Maximum shift of a host atom and defect formation energy of silicon vacancies from calculation

In the following table you will find 12 silicon vacancies together with their maximum shift of a host atom and defect formation energy. All of these numbers were calculated with MACE-MPA-0+D3(BJ) in MACE.

| crystal | crystal structure | defect | max. shift of a host atom (Å) | defect formation energy (eV) |
|---|---|---|---|---|
| LaScSi2O7 | C2 | Si vacancy, cell of 32 atoms | 1.122 | 12.242 |
| HfSiO4 | Cmmm | Si vacancy, cell of 23 atoms | 0.447 | 12.593 |
| SnSiO4 | Cmmm | Si vacancy, cell of 23 atoms | 0.315 | 13.441 |
| In2Si2O7 | C2/m | Si vacancy, cell of 32 atoms | 0.260 | 14.899 |
| Zn4Si3GeN8 | P1 | Si vacancy (site 2 of 3), cell of 31 atoms | 0.246 | 11.141 |
| SiC | P3m1 | Si vacancy (site 2 of 5), cell of 39 atoms | 0.177 | 6.406 |
| SiGeO4 | Cmmm | Si vacancy, cell of 23 atoms | 0.164 | 13.953 |
| Si3GeO8 | C2/m | Si vacancy (site 2 of 2), cell of 35 atoms | 0.130 | 13.929 |
| HfSi2SnO8 | I-4m2 | Si vacancy (site 1 of 2), cell of 35 atoms | 0.072 | 14.755 |
| ZrHfSi2O8 | I-4m2 | Si vacancy (site 2 of 2), cell of 35 atoms | 0.069 | 14.760 |
| HfPtSi | half-Heusler | Si vacancy, cell of 23 atoms | 0.040 | 3.362 |
| Ti2Pt2SiGe | R3m | Si vacancy, cell of 23 atoms | 0.034 | 3.581 |

The defect formation energy ranges from 3.362 eV for the Si vacancy in HfPtSi to 14.899 eV for the Si vacancy in In2Si2O7. Knowing the defect formation energy of a crystal in this table tells me little about its maximum shift of a host atom. The 8 crystals that contain oxygen have a mean defect formation energy of 13.822 eV, the others one of 6.122 eV.